Here we have 7 crystals with the Heusler structure. Their volume per atom and density were computed with MACE-MPA-0, using MACE. The mean atomic mass in the table is not a calculated result: it follows directly from the chemical formula.

```
crystal  mean atomic mass (u)  volume per atom (Å³)  density (g/cm³)
HfPt2Sn                   172                18.456           15.461
LiTiPt2                   111                14.571           12.677
TaZn2Ru                   103                14.739           11.626
GaCo2Re                    93                12.489           12.425
AlCu2W                     84                13.416           10.456
TaAl2Ni                    73                14.215            8.575
TiCo2Ge                    60                12.222            8.097
```

Of all entries, HfPt2Sn has the largest volume per atom, at 18.456 Å³, and TiCo2Ge the smallest, at 12.222 Å³. The volume per atom and the mean atomic mass tend to go up together: where the volume per atom is larger, the mean atomic mass is mostly higher as well. The tendency does not hold for TaAl2Ni and GaCo2Re. The volume per atom is 14.215 Å³ for TaAl2Ni and 12.489 Å³ for GaCo2Re, while the mean atomic mass is 73 u and 93 u respectively, so the mean atomic mass of TaAl2Ni is lower.